The table below lists 7 films with (110) faces with their ionisation energy, band gap and electron affinity. All of these values come from PBE calculations run in PySCF 2.15.1. The geometry of each crystal comes from an earlier relaxation with r2SCAN.

| crystal | crystal structure | film | ionisation energy (eV) | band gap (eV) | electron affinity (eV) |
|---|---|---|---|---|---|
| Cs2IBr(110) | P4/mmm | 6.2 Å | 5.1 | 3.67 | 1.4 |
| ZnSe(110) | zinc blende | 11.9 Å | 5.6 | 1.79 | 3.8 |
| SrTe(110) | rock salt | 11.9 Å | 3.5 | 1.18 | 2.3 |
| Al2SbAs(110) | – | 9 Å, As at the surface | 5.1 | 0.92 | 4.1 |
| AlSb(110) | – | 9 Å, Sb at the surface | 4.9 | 0.81 | 4.1 |
| Al2SbP(110) | – | 9 Å, P at the surface | 5.3 | 0.78 | 4.5 |
| SnTe(110) | rock salt | 9.1 Å | 4.6 | 0.58 | 4.0 |

In general, a larger band gap comes with a smaller electron affinity in this table, with some exceptions. One pair that breaks the pattern is Al2SbAs(110) and SnTe(110). The band gap of Al2SbAs(110) is 0.92 eV and that of SnTe(110) is 0.58 eV, yet the electron affinity of Al2SbAs(110), 4.1 eV, is larger than the 4.0 eV of SnTe(110).

Averaged over the 3 crystals that contain antimony, the electron affinity is 4.2 eV. Over the remaining crystals it is 2.9 eV. The electron affinity spans from 1.4 eV for Cs2IBr(110) up to 4.5 eV for Al2SbP(110).